I calculated the band gaps of 11 crystals that contain barium with HSE06@PBE in GPAW 26.7.0 and list the results in the table below. All structures were relaxed with PBE prior to the calculations reported here. Unlike the other columns, the mean atomic mass requires no calculation and is derived from the formula alone.

```
crystal              structure  mean atomic mass (u)  band gap (eV)
BaPbAsI                   Pmm2                 136.6           0.55
Ba3ZnP2O                P4/mmm                  79.3           1.24
BaHfS3        cubic perovskite                  82.4           1.65
BaS2                      Cmmm                  67.2           2.18
Ba2NbAlO6               P4/mmm                  49.1           2.34
BaSrO2                  P4/mmm                  64.2           3.82
Ba2Cl2O                   Cmmm                  72.3           4.51
Ba3Zr2HfO9               P-3m1                  61.1           5.09
Ba3Ta2CdO9               P-3m1                  68.7           5.26
Ba2CaZrHf2O9              Amm2                  60.5           5.27
BaCNClO                 P2_1/m                  43.0           6.75
```

As a rule, though not without exceptions, the crystals with a larger band gap are those whose mean atomic mass is lower. An exception: Ba3Ta2CdO9 has a larger band gap than Ba2NbAlO6 (5.26 eV against 2.34 eV), yet its mean atomic mass of 68.7 u is higher than the 49.1 u of Ba2NbAlO6. Averaged over the 8 crystals that contain oxygen, the band gap is 4.29 eV. The remaining crystals average 1.46 eV.